### Crystals of space group Cm that contain sulfur compared by volume per atom, band gap and lattice parameter c

Here you will find 12 crystals of space group Cm that contain sulfur, each with its volume per atom, band gap and lattice parameter c as calculated in the unnamed plane-wave code at the LDA level.

```
crystal,volume per atom (Å³),band gap (eV),c (Å)
Ge2Pb2Te3SeS2,26.00,0.00,7.18
Mg2HgSeS2,23.75,1.50,5.71
Cd2HgSeS2,25.11,0.18,5.85
Mg2CdHg2Te3S2,28.56,0.33,6.00
Cd3Hg2Te3S2,29.15,0.00,6.12
Zn2HgSeS2,21.33,0.69,5.58
MgCd2Hg2Te3S2,28.73,0.00,6.05
Li3PSe3S,20.57,1.94,6.38
Mg3Hg2Te3S2,28.33,0.55,5.96
Ge2Pb2Te3Se2S,25.84,0.00,6.83
Ge2Pb2Te3S3,25.01,0.00,6.96
Li3PSeS3,19.02,2.44,6.27
```

For the 7 crystals that contain tellurium, the mean band gap is 0.13 eV, while the other crystals average 1.35 eV. Crystals with a larger band gap mostly have a smaller volume per atom. Mg2CdHg2Te3S2 and Ge2Pb2Te3S3 go against this: Mg2CdHg2Te3S2 has a band gap of 0.33 eV and Ge2Pb2Te3S3 one of 0.00 eV, but the volume per atom is 28.56 Å³ for Mg2CdHg2Te3S2 and 25.01 Å³ for Ge2Pb2Te3S3, so that of Mg2CdHg2Te3S2 is larger. Volumes calculated with LDA tend to be a little smaller than measured ones, which makes the densities a little too high.